This table covers 7 films with (0001) faces. It gives their electron affinity and band gap, calculated with r2SCAN. The program was VASP. The geometries come from an earlier relaxation with LDA.

| crystal | crystal structure | film | electron affinity (eV) | band gap (eV) |
|---|---|---|---|---|
| K3P(0001) | P6_3/mmc | 19.4 Å | 1.408 | 0.6 |
| Gd2O3(0001) | P-3m1 | 5.8 Å | 2.202 | 3.9 |
| MgSnO3(0001) | R-3 | 18.6 Å | 2.566 | 3.7 |
| Si15Sb2N18(0001) | – | 7 Å, Sb at the surface | 3.626 | 1.8 |
| Si3N4(0001) | P6_3/m | 4.3 Å | 4.339 | 1.6 |
| GeO2(0001) | P3_121 | 11.2 Å | 4.863 | 3.8 |
| GeS2(0001) | P3_221 | 9.2 Å | 5.252 | 1.6 |

The electron affinity does not predict the band gap here. No clear tendency is visible. GeS2(0001) has the largest electron affinity in the table, 5.252 eV. K3P(0001) has the smallest electron affinity, 1.408 eV.